# A table of crystals that contain antimony and their transverse speed of sound, formation energy and elastic constant C12

MACE was used to compute the transverse speed of sound, formation energy and elastic constant C12 of 9 crystals that contain antimony with MACE-MPA-0. The table collects the results.

| crystal | transverse speed of sound (km/s) | formation energy (eV/atom) | C12 (GPa) |
|---|---|---|---|
| NaSbO3 (cubic perovskite) | 4.4 | -1.6464 | 57.9 |
| ScSb (rock salt) | 2.7 | -0.9391 | 23.4 |
| Ga2SbP (P-4m2) | 2.6 | -0.2456 | 27.2 |
| BaSr3Sb2O (I4mm) | 2.3 | -1.6275 | 22.3 |
| In2SbAs (P-4m2) | 1.8 | -0.1669 | 22.9 |
| ZnSiSb2 (R3m) | 1.7 | 0.0807 | 41.6 |
| LaInRh2Sb (I4mm) | 1.6 | -0.6798 | 59.9 |
| BiSb7 (R3m) | 1.5 | 0.0024 | 24.4 |
| TlCdSbS (R3m) | 1.4 | -0.1634 | 32.3 |

There is a clear trend. A higher formation energy tends to come with a lower transverse speed of sound. A few crystals may break it. Not every crystal fits. In2SbAs has a higher formation energy than LaInRh2Sb, -0.1669 eV/atom against -0.6798 eV/atom. Yet its transverse speed of sound is higher, 1.8 km/s against 1.6 km/s. The same happens with ZnSiSb2 and TlCdSbS. Of the two, ZnSiSb2 has the higher formation energy (0.0807 eV/atom against -0.1634 eV/atom). Its transverse speed of sound, though, is higher: 1.7 km/s against 1.4 km/s. NaSbO3 and BaSr3Sb2O have nearly the same formation energy, -1.6464 eV/atom and -1.6275 eV/atom. Their transverse speed of sound differs clearly, though: 4.4 km/s against 2.3 km/s.